## Computed densities of states near the Fermi level, crystals of space group Pmc2_1

Calculations with r2SCAN in VASP 6.6.1 gave the densities of states near the Fermi level of the 12 crystals of space group Pmc2_1 in this table. The geometries come from an earlier relaxation with another method, PBE. Only the mean atomic mass is taken from the formula. The calculations do not supply it.

```
crystal   DOS within 0.2 eV of the Fermi level (states/eV per atom)  mean atomic mass (u)
CoNiSiGe                                                       0.33                    55
CoNiSi2                                                        0.32                    43
NiIrSi2                                                        0.32                    77
CoPdSi2                                                        0.27                    55
HfTiSi2                                                        0.25                    71
CoIrSi2                                                        0.24                    77
NiPtSi2                                                        0.24                    77
ZrHfSi2                                                        0.23                    81
CoPtSi2                                                        0.21                    78
PdIrSi2                                                        0.20                    89
PtIrGe2                                                        0.15                   133
PtIrSi2                                                        0.13                   111
```

Where the density of states near the Fermi level is higher, the mean atomic mass tends to be lower. The tendency does not hold for NiIrSi2 against HfTiSi2. With a density of states near the Fermi level of 0.32 states/eV per atom against 0.25 states/eV per atom, NiIrSi2 still has a mean atomic mass of 77 u, which is higher than the 71 u of HfTiSi2.